# On the band gaps of crystals of space group C2/c that contain oxygen

Calculations with LDA in Quantum ESPRESSO 7.5 provide the band gaps of 11 crystals of space group C2/c that contain oxygen, which are set out in the table below. Structural relaxation had been performed earlier with r2SCAN, and the resulting crystal structures were used as they were. It should be kept in mind that the mean atomic mass is determined by the formula and is not an outcome of the calculations.

| crystal | mean atomic mass (u) | band gap (eV) |
|---|---|---|
| SiO2 | 20 | 5.638 |
| Al2SiO5 | 20 | 5.936 |
| LiInSi2O6 | 27 | 3.757 |
| Al2Ge2O7 | 28 | 3.588 |
| LiNbO3 | 30 | 3.605 |
| NaLiNb2O6 | 31 | 3.752 |
| NaNbO3 | 33 | 3.700 |
| NaSbO2 | 44 | 1.365 |
| YTaO4 | 56 | 4.021 |
| InCuO | 65 | 0.000 |
| Hf2N2O | 80 | 2.057 |

Within this set, Al2SiO5 has the largest band gap, at 5.936 eV, whereas InCuO has the smallest band gap, at 0.000 eV. Broadly speaking, the mean atomic mass falls as the band gap rises in this set, so that crystals with a larger band gap mostly show a lower mean atomic mass. An exception can be seen in YTaO4 compared with Al2Ge2O7, since YTaO4 has a larger band gap (4.021 eV as opposed to 3.588 eV) but a higher mean atomic mass (56 u as opposed to 28 u).